For 10 crystals that contain zirconium we collect here the Young's modulus, bulk modulus, Poisson's ratio and volume per atom, obtained from calculations with rVV10 in the unnamed plane-wave code.

\begin{tabular}{lrrrr}
\hline
crystal & Young's modulus (GPa) & bulk modulus (GPa) & Poisson's ratio & volume per atom (Å³) \\
\hline
Zr2TiTe6 (C2/m) & 46.6 & 30.81 & 0.25 & 30.3 \\
ZrSe2 (I4\_1/amd) & 72.2 & 45.39 & 0.24 & 27.0 \\
ZrSnS4 (P2/m) & 49.2 & 36.74 & 0.28 & 23.5 \\
ZrSe2 (P2\_1/c) & 70.5 & 50.56 & 0.27 & 24.3 \\
ZrSeS (P6\_3mc) & 49.5 & 36.43 & 0.27 & 24.8 \\
ZrHf2Se4S2 (Cm) & 57.4 & 36.31 & 0.24 & 24.9 \\
ZrTiSe6 (Pm) & 46.0 & 35.78 & 0.29 & 23.7 \\
Zr4Te3Se3S2 (P3m1) & 27.6 & 35.17 & 0.37 & 27.2 \\
ZrSe2 (CdI2 type) & 55.9 & 35.47 & 0.24 & 26.0 \\
Zr4Te7Se (P3m1) & 35.0 & 33.11 & 0.32 & 31.1 \\
\hline
\end{tabular}

The volume per atom is largest for Zr4Te7Se (31.1 Å³) and smallest for ZrSnS4 (23.5 Å³). There is a general tendency for the bulk modulus to be lower where the volume per atom is larger. The tendency breaks down for ZrSe2 (I4_1/amd) and ZrTiSe6: ZrSe2 (I4_1/amd) has the larger volume per atom of the two (27.0 Å³ against 23.7 Å³), yet its bulk modulus (45.39 GPa) is higher than that of ZrTiSe6 (35.78 GPa). Averaged over the 3 crystals that contain tellurium, the volume per atom is 29.5 Å³, compared with 24.9 Å³ for the remaining ones.